The table below lists the mean nearest-neighbour distance, energy above the bulk and effective hole mass of 9 sheets that contain germanium, and every value in it was calculated with r2SCAN+rVV10 in VASP 6.6.1.

```
crystal,form,mean nearest-neighbour distance (Å),energy above the bulk (J/m²),hole mass (mₑ)
GeO,3 layers,2.056,0.653,1.625
GeSnS3,single layer,2.289,0.313,1.802
Ge5Sn3Se4S4,single layer,2.497,0.506,0.465
GeSn2Se3S3,single layer,2.542,0.275,0.528
ScGe2SbS5,single layer,2.627,0.368,0.475
GeSnTeSe,2 layers,2.708,0.487,0.228
Ge2Sb4Te5Se3,single layer,2.884,0.363,0.344
ScGeBiTe4,single layer,2.954,0.383,0.393
GeBi2Te4,2 layers,3.027,0.302,0.268
```

Reading down the column, we find that the effective hole mass is largest for GeSnS3, at 1.802 mₑ, and smallest for GeSnTeSe, at 0.228 mₑ. In most cases, the crystal with the larger effective hole mass of a pair is also the one whose mean nearest-neighbour distance is smaller, so one property tends to fall as the other rises. The comparison of ScGeBiTe4 with GeSnTeSe goes against the trend. Although ScGeBiTe4 has the larger effective hole mass of the two, 0.393 mₑ rather than 0.228 mₑ, its mean nearest-neighbour distance is larger: 2.954 Å against 2.708 Å. It can also help to split the table into groups. The 4 crystals that contain tellurium have a mean effective hole mass of 0.308 mₑ, while the rest have a mean of 0.979 mₑ.